## Table of change in volume per atom and distance to the site's neighbours: point defects in crystals that contain sulfur

The change in volume per atom and distance to the site's neighbours of 12 point defects in crystals that contain sulfur were computed with the unnamed plane-wave code, using HSE06+D3(BJ), and are shown in the following table.

\begin{tabular}{lrrrr}
\hline
crystal & crystal structure & defect & change in volume (\%) & mean distance to neighbours (Å) \\
\hline
Bi3Te2S & P-3m1 & Sb-doped, cell of 36 atoms & -0.39 & 3.050 \\
Zn2In2S5 & R3m & Cd-doped, cell of 36 atoms & 1.06 & 2.490 \\
SiS2 & P2\_1/c & 6.25\% In & 1.19 & 2.451 \\
TiS2 & CdI2 type & Sb-doped, cell of 27 atoms & -0.38 & 2.794 \\
Hf2PtS6 & P-3m1 & As-doped, cell of 36 atoms & -0.67 & 2.642 \\
NbS3 & P-1 & 25\% Zr & 1.78 & 2.592 \\
HfS3 & P2\_1/m & Sb-doped, cell of 32 atoms & 2.05 & 2.842 \\
HfS2 & CdI2 type & Se-doped, cell of 27 atoms & 0.76 & 2.647 \\
SnS2 & R-3m & Rh-doped, cell of 36 atoms & -2.55 & 2.365 \\
Hf2TaSnS8 & P3m1 & Ti-doped, cell of 48 atoms & -1.02 & 2.426 \\
S & P3\_221 & Li-doped, cell of 27 atoms & -1.79 & 2.502 \\
GeS2 & P4\_2/nmc & Se-doped, cell of 24 atoms & 0.91 & 2.340 \\
\hline
\end{tabular}

Knowing the distance to the site's neighbours of a crystal in this table tells little about its change in volume per atom. The change in volume per atom ranges from -2.55 % for Rh-doped SnS2 to 2.05 % for Sb-doped HfS3.